## Lattice parameter b, lattice parameter c and formation energy of crystals of space group P2_1/m that contain sulfur

The lattice parameter b, lattice parameter c and formation energy given here for 6 crystals of space group P2_1/m that contain sulfur are results of r2SCAN+rVV10 calculations carried out with the unnamed code.

```
crystal  b (Å)   c (Å)  formation energy (eV/atom)
Sn3Se3S   3.96  10.582                     -0.4634
Ge2TeS    3.92  11.508                     -0.1326
Ge2SeS    3.71  10.730                     -0.2696
WSnTeS3   3.30  12.825                     -0.3343
WMoTeS3   3.26  13.253                     -0.7978
ReWTeS3   3.20  13.183                     -0.5215
```

A tendency is seen for the lattice parameter b to be smaller in crystals whose lattice parameter c is larger. Ge2TeS does not follow this tendency. Compared with Ge2SeS, it has the larger lattice parameter c (11.508 Å against 10.730 Å), but the larger lattice parameter b (3.92 Å against 3.71 Å). The lattice parameter c ranges from 10.582 Å for Sn3Se3S to 13.253 Å for WMoTeS3. Averaged over the 3 crystals that contain tungsten, the lattice parameter c is 13.087 Å. Over the other crystals it is 10.940 Å.